The table below lists the volumes per atom of 8 crystals that contain barium, calculated with SevenNet-0+D3(BJ) in SevenNet 0.13.0. Unlike the other columns, the mean atomic mass is not a result of the calculations but is obtained from the formula of each crystal.

| crystal | structure | volume per atom (Å³) | mean atomic mass (u) |
|---|---|---|---|
| Ba3ZnN2O | P4/mmm | 22.05 | 74.48 |
| BaPbF4 | P4/nmm | 17.67 | 70.09 |
| Ba2ZrPbO6 | P4/mmm | 15.60 | 66.91 |
| BaCaZrHfO6 | Pm | 14.29 | 54.31 |
| BaTiO3 | P6_3/mmc | 13.33 | 46.64 |
| BaTiO3 | Amm2 | 13.13 | 46.64 |
| BaTi2PbO6 | I4mm | 13.01 | 53.63 |
| BaTiO3 | cubic perovskite | 12.88 | 46.64 |

Crystals with a larger volume per atom tend to have a higher mean atomic mass as well, although the trend is not without exceptions. An exception is BaTiO3 (P6_3/mmc). Its volume per atom (13.33 Å³) is larger than that of BaTi2PbO6 (13.01 Å³), yet its mean atomic mass, 46.64 u, is lower than the 53.63 u of BaTi2PbO6. The 4 crystals that contain titanium have a mean volume per atom of 13.09 Å³, compared with 17.40 Å³ for the remaining ones.